# Table of calculated mean nearest-neighbour distance, density of states near the Fermi level and formation energy: crystals that contain nickel

This table gives calculated values, not measured ones: the mean nearest-neighbour distance, density of states near the Fermi level and formation energy of 12 crystals that contain nickel, obtained with r2SCAN in VASP.

| crystal | structure | mean nearest-neighbour distance (Å) | DOS within 0.2 eV of the Fermi level (states/eV per atom) | formation energy (eV/atom) |
|---|---|---|---|---|
| Ni4Ru5 | I4/mmm | 2.583 | 1.1 | 0.1455 |
| ZnNiAg | P-62m | 2.480 | 0.4 | 0.1258 |
| Ni2PdPtSiGe3 | Pm | 2.371 | 0.3 | −0.3987 |
| NiCuAg2Sn2 | Immm | 2.662 | 0.4 | 0.0714 |
| NiIr2Si6 | I4/mmm | 2.400 | 0.3 | −0.4914 |
| SrNiS2O | Cmcm | 2.224 | 0.5 | −1.2958 |
| LiNi2Sn | Heusler | 2.575 | 0.6 | −0.2455 |
| Al3Ni2Ru | Cmmm | 2.484 | 0.4 | −0.7382 |
| NiPt2IrSi4 | Pm | 2.368 | 0.2 | −0.6807 |
| FeNiPt2 | P3m1 | 2.558 | 0.9 | −0.0897 |
| NiPdGe2 | Pmc2_1 | 2.396 | 0.3 | −0.3408 |
| CoNiIrSi6 | P3m1 | 2.313 | 0.2 | −0.4364 |

The mean nearest-neighbour distance ranges from 2.224 Å for SrNiS2O to 2.662 Å for NiCuAg2Sn2. Ranking the crystals by mean nearest-neighbour distance and by formation energy gives broadly similar orders, with a larger mean nearest-neighbour distance usually meaning a higher formation energy.

Counter to this tendency, the formation energy of Al3Ni2Ru (−0.7382 eV/atom) is lower than that of Ni2PdPtSiGe3 (−0.3987 eV/atom), even though the mean nearest-neighbour distance of Al3Ni2Ru is larger (2.484 Å vs 2.371 Å). ZnNiAg and Al3Ni2Ru have nearly the same mean nearest-neighbour distance (2.480 Å and 2.484 Å) but clearly different values of the formation energy (0.1258 eV/atom and −0.7382 eV/atom).